## Density and volume per atom of crystals with the fluorite structure

We start from a table of 11 crystals with the fluorite structure. The columns give the density and volume per atom, which were obtained from MACE-MPA-0 calculations run in MACE. The mean atomic mass needs no calculation of the electronic structure. The formula is enough to give it.

<table>
<tr><th>crystal</th><th>density (g/cm³)</th><th>mean atomic mass (u)</th><th>volume per atom (Å³)</th></tr>
<tr><td>HfBr2</td><td>7.76</td><td>112.8</td><td>24.14</td></tr>
<tr><td>HfSi2</td><td>6.41</td><td>78.2</td><td>20.25</td></tr>
<tr><td>HfCl2</td><td>6.85</td><td>83.1</td><td>20.14</td></tr>
<tr><td>TiCl2</td><td>3.31</td><td>39.6</td><td>19.88</td></tr>
<tr><td>RhMo2</td><td>9.32</td><td>98.3</td><td>17.50</td></tr>
<tr><td>SrH2</td><td>2.95</td><td>29.9</td><td>16.82</td></tr>
<tr><td>CoGe2</td><td>7.50</td><td>68.1</td><td>15.07</td></tr>
<tr><td>LuH2</td><td>9.35</td><td>59.0</td><td>10.47</td></tr>
<tr><td>IrO2</td><td>12.40</td><td>74.7</td><td>10.01</td></tr>
<tr><td>ZrH2</td><td>5.55</td><td>31.1</td><td>9.31</td></tr>
<tr><td>VO2</td><td>5.00</td><td>27.6</td><td>9.17</td></tr>
</table>

In most rows, the mean atomic mass is higher when the volume per atom is larger. This is a tendency rather than a strict rule. An exception appears with TiCl2 and IrO2. Although TiCl2 has the larger volume per atom (19.88 Å³ against 10.01 Å³), its mean atomic mass of 39.6 u is lower than the 74.7 u of IrO2. Compare HfSi2 and TiCl2. Their volume per atom is nearly the same (20.25 Å³ and 19.88 Å³), but their mean atomic mass differs clearly: 78.2 u against 39.6 u.